This table presents the work function and surface energy of 11 films with (11-20) faces. The values were computed with PBEsol using Quantum ESPRESSO 7.5.

| crystal | crystal structure | film | work function (eV) | surface energy (J/m²) |
|---|---|---|---|---|
| HfTaN2(11-20) | P-6m2 | 6.0 Å | 4.1 | 2.68 |
| CoRh(11-20) | WC type | 5.2 Å | 4.7 | 2.77 |
| WP(11-20) | WC type | 4.8 Å | 4.5 | 2.46 |
| NbSi3C4(11-20) | R3m | 7.8 Å | 4.4 | 2.36 |
| In2SbP(11-20) | R-3m | 5.9 Å | 4.2 | 0.66 |
| Zr2Hf2C3N(11-20) | R-3m | 6.5 Å | 3.2 | 3.46 |
| InAgTeS(11-20) | R3m | 5.9 Å | 4.8 | 0.55 |
| Hg(11-20) | hcp | 21.1 Å | 4.7 | 0.27 |
| Ta2C(11-20) | CdI2 type | 4.6 Å | 3.7 | 3.72 |
| MgCu3(11-20) | R-3m | 6.8 Å | 3.9 | 1.13 |
| CrCuSe2(11-20) | R3m | 5.5 Å | 5.0 | 0.59 |

The work function is largest for CrCuSe2(11-20), with 5.0 eV, and smallest for Zr2Hf2C3N(11-20), with 3.2 eV. As a rule, those crystals whose surface energy is higher have a work function that is smaller. Not every crystal fits. CoRh(11-20) has a higher surface energy than MgCu3(11-20) (2.77 J/m² against 1.13 J/m²), but a larger work function (4.7 eV against 3.9 eV). Those 3 crystals in the table that contain carbon average 3.8 eV in work function, while the others average 4.5 eV.